### A table of films with (001) faces that contain tin with their ionisation energy, band gap and electron affinity

The table lists 14 films with (001) faces that contain tin with their ionisation energy, band gap and electron affinity. All values were calculated with HSE06 in VASP 6.6.1. The geometries come from an earlier relaxation with PBEsol.

```
crystal,crystal structure,film,ionisation energy (eV),band gap (eV),electron affinity (eV)
Ge2SnO6(001),C2/c,8.0 Å,8.3,2.6,5.670
SnS2(001),Fd-3m,10.3 Å,6.6,1.8,4.812
Ge3Sn3S4O8(001),–,"8 Å, S at the surface",6.9,1.4,5.565
PtSnS(001),P2_13,6.1 Å,5.8,1.4,4.418
Sc2SnO5(001),–,"10 Å, O at the surface",6.5,4.8,1.656
SnPbF4(001),–,"8 Å, Sn at the surface",7.1,5.0,2.140
SnF2(001),P4_12_12,10.2 Å,6.1,3.9,2.219
Sc2SnSe2O3(001),–,"10 Å, Se at the surface",5.8,0.8,5.085
Mg6SiSn2(001),Immm,21.0 Å,4.2,0.5,3.684
Ge3Sn3Se4O8(001),–,"8 Å, Se at the surface",5.9,0.8,5.136
SiSn(001),Pmma,"18.1 Å, H-capped",4.5,0.6,3.842
GeSnO4(001),P2_1/c,7.4 Å,8.5,2.2,6.256
SiGeSn(001),C2/m,"10.6 Å, H-capped",5.0,1.6,3.482
SnSe(001),rock salt,8.9 Å,4.2,0.5,3.640
```

Take the averages. The 3 crystals that contain selenium come to 0.7 eV in band gap, and the rest to 2.3 eV. Here band gap and ionisation energy mostly rise together. A larger band gap usually comes with a higher ionisation energy. Sc2SnO5(001) and GeSnO4(001) break the pattern. With 4.8 eV against 2.2 eV, Sc2SnO5(001) has the larger band gap. Its ionisation energy of 6.5 eV is lower than the 8.5 eV of GeSnO4(001).